# Table: Young's modulus, band gap and minimum optical phonon frequency for crystals of space group Amm2

In this table you will find 6 crystals of space group Amm2. I computed their Young's modulus, band gap and minimum optical phonon frequency with PBE, running Quantum ESPRESSO 7.5.

```
crystal      Young's modulus (GPa)  band gap (eV)  min. optical phonon at Γ (cm⁻¹)
ZnBe3O4                      206.9            3.6                              109
Al4AsP3                      113.9            1.3                               87
Al4As3P                      104.4            1.3                               75
Li2TaNbO6                     56.7            3.4                               74
MgZn2CdO4                     82.1            0.8                               55
Mg2Cd2Te3Se                   35.7            1.1                               30
```

The minimum optical phonon frequency ranges from 30 cm⁻¹ for Mg2Cd2Te3Se up to 109 cm⁻¹ for ZnBe3O4. As a rough rule, the higher the minimum optical phonon frequency, the higher the Young's modulus, with some exceptions. Not every pair fits. For Li2TaNbO6 and MgZn2CdO4 the minimum optical phonon frequency is 74 cm⁻¹ and 55 cm⁻¹, the Young's modulus 56.7 GPa and 82.1 GPa, so Li2TaNbO6 has the lower Young's modulus in spite of its higher minimum optical phonon frequency.